# Table of c-axis product of resistivity and mean free path, mean nearest-neighbour distance, density and Drude plasma energy for crystals of space group R-3m that contain carbon

Below are 6 crystals of space group R-3m that contain carbon. For each, the c-axis product of resistivity and mean free path, mean nearest-neighbour distance, density and Drude plasma energy were calculated with PBEsol, using the unnamed plane-wave code.

\begin{tabular}{lrrrr}
\hline
crystal & c-axis product of resistivity and mean free path (×10⁻¹⁶ Ω m²) & mean nearest-neighbour distance (Å) & density (g/cm³) & Drude plasma energy (eV) \\
\hline
Ti2CO & 19.02 & 2.1096 & 5.26 & 5.906 \\
Hf2BC & 17.32 & 2.3255 & 12.21 & 5.662 \\
Hf2GaC & 40.34 & 2.4147 & 11.50 & 4.473 \\
Hf2InC & 65.16 & 2.4667 & 11.68 & 4.132 \\
Hf2AlC & 60.97 & 2.4321 & 10.11 & 4.131 \\
La2C & 34.78 & 2.5579 & 6.03 & 3.691 \\
\hline
\end{tabular}

An inverse trend is visible. Crystals with a higher Drude plasma energy mostly show a smaller mean nearest-neighbour distance. Not every pair follows this. Hf2InC has a Drude plasma energy of 4.132 eV, and Hf2AlC one of 4.131 eV. The mean nearest-neighbour distance of Hf2InC is larger, however, at 2.4667 Å compared with 2.4321 Å.